### Calculated density, volume per atom and band gap for crystals that contain sulfur

This memo covers 8 crystals that contain sulfur. For each, density, volume per atom and band gap were calculated with r2SCAN, using VASP 6.6.1.

| crystal | density (g/cm³) | volume per atom (Å³) | band gap (eV) |
|---|---|---|---|
| ZnCd3S4 (P-43m) | 4.61 | 23.896 | 1.7 |
| Zn2Cd2TeS3 (P3m1) | 4.87 | 24.678 | 0.8 |
| CuAg2AsS4 (I-4) | 4.78 | 20.932 | 0.6 |
| HgPbS2 (R-3m) | 8.26 | 23.716 | 0.3 |
| MoSn3S8 (R-3m) | 4.21 | 23.265 | 0.0 |
| VS2 (rutile) | 3.67 | 17.353 | 0.0 |
| Cu3SbS4 (Pmm2) | 4.65 | 19.672 | 0.0 |
| ZrHfSi2S2 (Imma) | 6.41 | 16.833 | 0.0 |

The volume per atom ranges from 16.833 Å³ for ZrHfSi2S2 to 24.678 Å³ for Zn2Cd2TeS3. The trend is positive. Crystals whose volume per atom is larger usually show a larger band gap. The trend fails for Zn2Cd2TeS3 and ZnCd3S4. Of the two, Zn2Cd2TeS3 has the larger volume per atom, at 24.678 Å³ against 23.896 Å³. Yet its band gap of 0.8 eV is smaller than the 1.7 eV of ZnCd3S4. With 23.896 Å³ and 23.716 Å³, ZnCd3S4 and HgPbS2 match in volume per atom. In band gap they differ, at 1.7 eV and 0.3 eV.